# Crystals that contain germanium and their density and mean nearest-neighbour distance

Below you'll find 9 crystals that contain germanium with their density and mean nearest-neighbour distance. These are calculated values. The method was LAK, run in VASP. The mean atomic mass is not a result of the calculations. It follows from the formula.

| crystal | structure | density (g/cm³) | mean atomic mass (u) | mean nearest-neighbour distance (Å) |
|---|---|---|---|---|
| CoPt3Si3Ge | Pm | 11.3 | 100 | 2.3974 |
| TaSiGe | F222 | 9.9 | 94 | 2.5825 |
| GeO2 | rutile | 6.0 | 35 | 1.8966 |
| GeC | zinc blende | 5.7 | 42 | 1.9951 |
| GeSb2Se4 | I-4m2 | 5.4 | 90 | 2.8702 |
| SiGeO4 | Cmmm | 5.3 | 27 | 1.8086 |
| TiGeSe4 | Cmmm | 5.0 | 73 | 2.5324 |
| SiGe2Sn | R3m | 4.6 | 73 | 2.5001 |
| NaGeNO | R3m | 2.9 | 31 | 1.8760 |

GeSb2Se4 has the largest mean nearest-neighbour distance in the table, at 2.8702 Å. SiGeO4 has the smallest, at 1.8086 Å. Crystals with a higher mean atomic mass mostly have a larger mean nearest-neighbour distance as well. It is a tendency, not a strict rule. Compare CoPt3Si3Ge with GeSb2Se4. CoPt3Si3Ge has the higher mean atomic mass of the two, 100 u against 90 u. Its mean nearest-neighbour distance is still smaller, 2.3974 Å against 2.8702 Å.